For 6 elemental crystals, we calculated the bulk modulus and Fermi velocity. The calculations used revPBE and were carried out in GPAW 26.7.0.

```
crystal,structure,bulk modulus (GPa),mean Fermi velocity (×10⁵ m/s)
W,bcc,297.59,7.9
Nb,bcc,163.40,5.4
Zr,fcc,86.91,4.7
Ti,fcc,104.89,3.3
Ir,fcc,337.92,7.7
Ta,bcc,188.89,5.8
```

At the top of the Fermi velocity scale sits W, with 7.9 ×10⁵ m/s. At the bottom sits Ti, with 3.3 ×10⁵ m/s. Look down the table, and a pattern appears. A higher bulk modulus generally goes with a higher Fermi velocity. Ti and Zr break the pattern. The bulk modulus of Ti, 104.89 GPa, is higher than the 86.91 GPa of Zr. Even so, its Fermi velocity is lower: 3.3 ×10⁵ m/s against 4.7 ×10⁵ m/s.